**Computed formation energy and maximum zone-centre phonon frequency without LO shift for crystals that contain antimony**

The table lists the formation energy and maximum zone-centre phonon frequency without LO shift of 9 crystals that contain antimony, all calculated with r2SCAN in the unnamed plane-wave code.

| crystal | structure | formation energy (eV/atom) | max. phonon at Γ, no LO shift (cm⁻¹) |
|---|---|---|---|
| BSbO4 | I4_1/amd | −1.7935 | 975 |
| AlGaSbN | Pmm2 | −0.1872 | 728 |
| GaB2SbAs2 | P3m1 | 0.0505 | 658 |
| AlGa2InSb4 | Pmm2 | −0.2306 | 325 |
| FeSb2 | Pnnm | 0.1389 | 288 |
| FeNiSb | half-Heusler | −0.0256 | 236 |
| GaInSbAs | Pmc2_1 | −0.2709 | 228 |
| GaSb | zinc blende | −0.2347 | 223 |
| In5Sb4As | R3m | −0.2576 | 207 |

Among these crystals, FeSb2 has the highest formation energy, at 0.1389 eV/atom, while BSbO4 has the lowest, at −1.7935 eV/atom. Across this set, the formation energy does not follow the maximum zone-centre phonon frequency without LO shift in any clear way.